This table gives calculated values of the mean nearest-neighbour distance, surface energy, electron affinity and minimum direct gap for 10 films with (001) faces, with every calculation done in SIESTA at the LDA level.

| crystal | crystal structure | film | mean nearest-neighbour distance (Å) | surface energy (J/m²) | electron affinity (eV) | minimum direct gap (eV) |
|---|---|---|---|---|---|---|
| NaCl(001) | rock salt | 14.0 Å | 2.7259 | 0.282 | 1.4 | 5.2 |
| PbS(001) | rock salt | 5.9 Å | 2.6799 | 0.320 | 3.0 | 1.6 |
| SrF2(001) | Pnma | 3.7 Å | 2.3337 | 0.737 | 0.9 | 7.6 |
| HfSO(001) | P2_13 | 8.4 Å | 2.1248 | 1.861 | 3.2 | 2.4 |
| MgO(001) | rock salt | 12.6 Å | 2.0842 | 1.274 | 1.3 | 4.1 |
| SnO2(001) | Pbcn | 10.6 Å | 2.0243 | 1.852 | 7.0 | 0.5 |
| MgF2(001) | rutile | 13.8 Å | 1.9340 | 1.387 | 1.6 | 6.2 |
| MgGeO3(001) | Pnma | 9.9 Å | 1.9022 | 1.685 | 5.2 | 1.8 |
| Li2TiF6(001) | P4_2/mnm | 17.8 Å | 1.8726 | 0.486 | 3.6 | 4.6 |
| TiO2(001) | C2/m | 6.3 Å | 1.8420 | 0.837 | 4.5 | 2.8 |

Crystals with a larger minimum direct gap tend to have a smaller electron affinity, although this is a general tendency and not a strict rule. When TiO2(001) and PbS(001) are compared, the tendency is reversed: TiO2(001) has the larger minimum direct gap, 2.8 eV against 1.6 eV, yet its electron affinity is larger, 4.5 eV against 3.0 eV. Among the 3 crystals that contain fluorine, the minimum direct gap averages 6.1 eV, whereas the other crystals average 2.6 eV.